Computed values: gap between filled and empty levels, outward shift of the neighbours and maximum shift of a host atom of point defects in crystals that contain silver

Below are 8 point defects in crystals that contain silver. For each, the gap between filled and empty levels, outward shift of the neighbours and maximum shift of a host atom were calculated. The calculations used r2SCAN+D3(BJ)-ATM in the unnamed code.

| crystal | crystal structure | defect | gap between filled and empty levels (eV) | mean outward shift of neighbours (Å) | max. shift of a host atom (Å) |
|---|---|---|---|---|---|
| In5AgSe4S4 | P-42m | S-on-Se antisite, cell of 28 atoms | 0.7 | -0.04 | 0.080 |
| ScZrAgSe4 | Imma | Sc vacancy, cell of 27 atoms | 0.0 | 0.02 | 0.158 |
| InAgGeSe4 | I-4 | Ag vacancy, cell of 34 atoms | 0.0 | -0.18 | 0.199 |
| Ga2Ag2Te3S | C2 | S-on-Te antisite (site 1 of 2), cell of 32 atoms | 0.9 | -0.23 | 0.315 |
| In2CuAgS4 | P-4m2 | In-on-Cu antisite, cell of 32 atoms | 0.0 | 0.27 | 0.354 |
| SrAgBiSe3 | P2_1/m | Se vacancy (next to 1 Ag, 2 Bi and 3 Sr), cell of 23 atoms | 1.4 | -0.11 | 0.565 |
| CuAgBr2 | P-4m2 | Br vacancy, cell of 31 atoms | 0.0 | -0.98 | 1.175 |
| AgCNO | Cmcm | N vacancy, cell of 31 atoms | 0.1 | -0.62 | 1.575 |

No clear trend links the gap between filled and empty levels to the outward shift of the neighbours in these crystals.